Below are calculated formation energy and volume per atom for 14 crystals that contain hafnium. Method: PBEsol, program: VASP. The mean atomic mass is simply taken from each formula and isn't part of the calculated results.

```
crystal,structure,formation energy (eV/atom),mean atomic mass (u),volume per atom (Å³)
HfTi5CN5,P3m1,-1.776,41.66,9.8
HfSiO4,P2_1/c,-3.104,45.10,9.9
HfNb2VO8,Cmmm,-2.862,45.27,11.4
Ca2HfSnO6,Pmm2,-2.815,47.34,13.4
HfTiO4,Cmmm,-3.358,48.39,11.3
Zr2HfSn3O9,Cmmm,-2.468,57.40,14.1
Zr5HfN6,P2/m,-1.975,59.89,11.7
Zr5HfO6,P-6,-2.816,60.88,12.5
Hf3Co4Ni2Si6,Fmmm,-0.833,70.47,13.0
Hf2Nb2RuN5,R3m,-1.215,71.39,10.6
ZrHf2TiSe8,P-42m,-1.004,93.99,22.5
HfCoNiRu,F-43m,-0.139,99.30,13.7
HfNb3,P2/m,0.048,114.30,18.3
HfRhGe,P-62m,-0.925,118.01,16.0
```

- The volume per atom runs from 9.8 Å³ for HfTi5CN5 up to 22.5 Å³ for ZrHf2TiSe8.
- There is a rough trend. A higher mean atomic mass usually comes with a larger volume per atom.
- Compare Hf2Nb2RuN5 and Ca2HfSnO6: Hf2Nb2RuN5 has a mean atomic mass of 71.39 u and Ca2HfSnO6 one of 47.34 u, so Hf2Nb2RuN5 has the higher mean atomic mass. Its volume per atom is smaller, though: 10.6 Å³ for Hf2Nb2RuN5, 13.4 Å³ for Ca2HfSnO6.
- Splitting the table: 3 crystals contain nitrogen, and their mean volume per atom is 10.7 Å³, against 14.2 Å³ for the remaining ones.